Each row of the table is one of 9 crystals that contain nickel, and the columns give its density of states near the Fermi level, maximum atomic spin moment and degree of spin polarisation near the Fermi level. The numbers were calculated in the unnamed code with r2SCAN. The atomic positions and cell shapes were taken from a prior relaxation with PBEsol.

| crystal | DOS within 0.2 eV of the Fermi level (states/eV per atom) | max. spin moment of an atom (μB) | degree of spin polarisation (%) |
|---|---|---|---|
| CoNiW4 (R-3m) | 0.823 | 1.3 | 5 |
| Al4CoNi3 (Im-3m) | 0.350 | 1.2 | 16 |
| ThNi5 (P6/mmm) | 0.774 | 0.4 | 51 |
| CrNi3 (I4/mmm) | 0.884 | 2.0 | 54 |
| FeNi3 (Cu3Au type) | 0.571 | 3.2 | 56 |
| Fe5Ni (Cmmm) | 0.704 | 2.8 | 62 |
| FeCo2Ni2 (C2/m) | 0.887 | 2.9 | 70 |
| Co2Ni2Ag (R-3m) | 1.000 | 2.0 | 74 |
| CoNi2Pd2 (R3m) | 1.121 | 2.1 | 74 |

Across the table, a higher degree of spin polarisation near the Fermi level tends to go with a higher density of states near the Fermi level. FeNi3 and CoNiW4 are an example where the tendency fails: the degree of spin polarisation near the Fermi level of FeNi3 is higher (56 % against 5 %), and still its density of states near the Fermi level, 0.571 states/eV per atom, is lower than the 0.823 states/eV per atom found for CoNiW4.

Compare Fe5Ni with CrNi3 as well: Fe5Ni has the higher degree of spin polarisation near the Fermi level of the two, 62 % against 54 %, and still its density of states near the Fermi level, 0.704 states/eV per atom, is lower than the 0.884 states/eV per atom found for CrNi3. CoNi2Pd2 has the highest density of states near the Fermi level in the table, at 1.121 states/eV per atom. The lowest density of states near the Fermi level belongs to Al4CoNi3, at 0.350 states/eV per atom.